**Computed band gap, electron affinity and surface energy for films with (100) faces**

Calculated band gap, electron affinity and surface energy for 6 films with (100) faces follow. Method: LDA, program: Quantum ESPRESSO.

| crystal | crystal structure | film | band gap (eV) | electron affinity (eV) | surface energy (J/m²) |
|---|---|---|---|---|---|
| SrTiO3(100) | I4/mcm | 10.9 Å | 2.6 | 4.06 | 1.316 |
| ZrTiO4(100) | P2_1 | 9.7 Å | 2.5 | 5.03 | 1.575 |
| SnO2(100) | I4_1/amd | 8.0 Å | 1.6 | 5.59 | 1.198 |
| ZnHgF4(100) | Cmmm | 14.0 Å | 1.3 | 6.88 | 0.445 |
| ZnHg4Te5(100) | Imm2 | 9.0 Å | 0.7 | 4.31 | 0.275 |
| GaCu2BSe4(100) | I-4 | 10.7 Å | 0.2 | 5.26 | 1.050 |

Band gap ranges from 0.2 eV for GaCu2BSe4(100) to 2.6 eV for SrTiO3(100). The table shows a tendency for surface energy to follow band gap. Crystals with a larger band gap mostly have a higher surface energy. SrTiO3(100) and ZrTiO4(100) go against this tendency. SrTiO3(100) has the larger band gap (2.6 eV against 2.5 eV), yet its surface energy is lower: 1.316 J/m² against 1.575 J/m².